We calculate the maximum atomic spin moment, work function and mean nearest-neighbour distance of 6 films that contain nickel with PBEsol, using Quantum ESPRESSO, and collect the results in the table below.

| crystal | crystal structure | film | max. spin moment of an atom (μB) | work function (eV) | mean nearest-neighbour distance (Å) |
|---|---|---|---|---|---|
| NiAu(001) | C2/m | 17.1 Å | 0.6 | 5.289 | 2.5261 |
| NiCu(11-20) | WC type | 3.7 Å | 0.7 | 4.638 | 2.3555 |
| FeNiB2(110) | Amm2 | 6.2 Å | 0.9 | 5.366 | 1.9084 |
| Fe3NiB2(110) | Fmm2 | 3.6 Å | 2.4 | 4.495 | 1.9724 |
| Fe3Ni2(10-11) | R-3m | 9.9 Å | 2.8 | 4.633 | 2.3632 |
| FeNi(11-20) | R-3m | 4.9 Å | 2.9 | 4.391 | 2.3942 |

The work function is largest for FeNiB2(110), at 5.366 eV, and smallest for FeNi(11-20), at 4.391 eV. You can see a tendency for the maximum atomic spin moment to be smaller where the work function is larger. Compare FeNiB2(110) and NiAu(001): the work function is 5.366 eV for FeNiB2(110) and 5.289 eV for NiAu(001), while the maximum atomic spin moment is 0.9 μB and 0.6 μB. So FeNiB2(110) has the larger work function but a larger maximum atomic spin moment. Compare NiCu(11-20) with Fe3Ni2(10-11). Their work functions almost match, at 4.638 eV and 4.633 eV, while their maximum atomic spin moments differ clearly, at 0.7 μB and 2.8 μB.